Each of the 10 sheets that contain selenium in the table was calculated with LDA in PySCF 2.15.1, and the table gives the resulting minimum direct gap, ionisation energy and electron affinity. The calculations start from structures that had previously been relaxed with PBE+D3(BJ).

| crystal | form | minimum direct gap (eV) | ionisation energy (eV) | electron affinity (eV) |
|---|---|---|---|---|
| MoTeSe | 4 layers | 1.332 | 4.336 | 3.9 |
| WSe2 | 5 layers | 1.637 | 4.784 | 3.8 |
| BiSb3Te4Se2 | 2 layers | 0.474 | 5.076 | 4.7 |
| PtSe2 | parallel, Se over Pt | 1.098 | 5.330 | 4.7 |
| MoSe2 | single layer | 1.558 | 5.436 | 3.9 |
| BiSbTeSe2 | turned 180°, Se over Te | 0.608 | 5.471 | 4.9 |
| ZrSe2 | 2 layers | 0.960 | 5.694 | 5.5 |
| HfSe2 | 3 layers | 1.537 | 5.744 | 5.2 |
| SnSe2 | 4 layers | 0.784 | 5.961 | 5.6 |
| GeSn3Se8 | 2 layers | 0.334 | 6.113 | 5.9 |

As a rule, though not without exceptions, the electron affinity is smaller for crystals whose minimum direct gap is larger. A departure from this pattern is seen for ZrSe2 and BiSb3Te4Se2. Their minimum direct gaps are 0.960 eV and 0.474 eV, so ZrSe2 has the larger minimum direct gap, but the electron affinities are 5.5 eV and 4.7 eV, so the electron affinity of ZrSe2 is larger. Among these crystals, WSe2 has the largest minimum direct gap, 1.637 eV, and GeSn3Se8 has the smallest, 0.334 eV.